Surface energy and mean nearest-neighbour distance of films with (100) faces

For 9 films with (100) faces, the table gives the surface energy and mean nearest-neighbour distance that PET-MAD-S 1.6 calculations in UPET 0.3.1 yield.

```
crystal	crystal structure	film	surface energy (J/m²)	mean nearest-neighbour distance (Å)
Na2Au(100)	I4/mcm	11.1 Å	0.43	2.908
Au4IN(100)	I-4m2	3.6 Å	0.49	2.124
BaAgRhAs2(100)	I-4m2	6.7 Å	0.68	2.636
AlGa2P2N(100)	Imm2	7.3 Å	0.91	2.107
PdSn(100)	Pnma	6.1 Å	1.21	2.626
ZnCu2(100)	C2/m	11.8 Å	1.62	2.501
ZrVSi(100)	P4/nmm	9.2 Å	2.58	2.581
OsB2(100)	Pmmn	7.2 Å	2.74	1.892
TiNbB2(100)	Pmn2_1	7.7 Å	3.42	2.045
```

Of all entries, Na2Au(100) has the largest mean nearest-neighbour distance, at 2.908 Å, and OsB2(100) the smallest mean nearest-neighbour distance, at 1.892 Å. As a rule, the surface energy is lower where the mean nearest-neighbour distance is larger. Compare PdSn(100) with Au4IN(100): the mean nearest-neighbour distance is 2.626 Å for PdSn(100) and 2.124 Å for Au4IN(100), while the surface energy is 1.21 J/m² and 0.49 J/m². So the crystal with the larger mean nearest-neighbour distance here has the higher surface energy.